The following table collects band gaps for 7 crystals of space group C2. These are calculated values, obtained with LAK using VASP 6.6.1. These calculations start from structures that had been relaxed with LDA, not with the method used for the values themselves. The mean atomic mass follows from the formula alone, so it is not among the calculated results.

| crystal | mean atomic mass (u) | band gap (eV) |
|---|---|---|
| W2MoSiGe5 | 95 | 0.00 |
| W2MoSi3Ge3 | 85 | 0.00 |
| Hf3Ge3N8 | 62 | 2.40 |
| BaSr2Zn3O6 | 50 | 3.04 |
| LaScTaNbO8 | 49 | 3.98 |
| Si3Ge3N8 | 30 | 4.21 |
| Si3GeO8 | 24 | 5.64 |

Among the crystals, 3 contain oxygen. Their mean band gap is 4.22 eV, against 1.65 eV for the other crystals. There is a tendency in the table for the band gap to be smaller where the mean atomic mass is higher.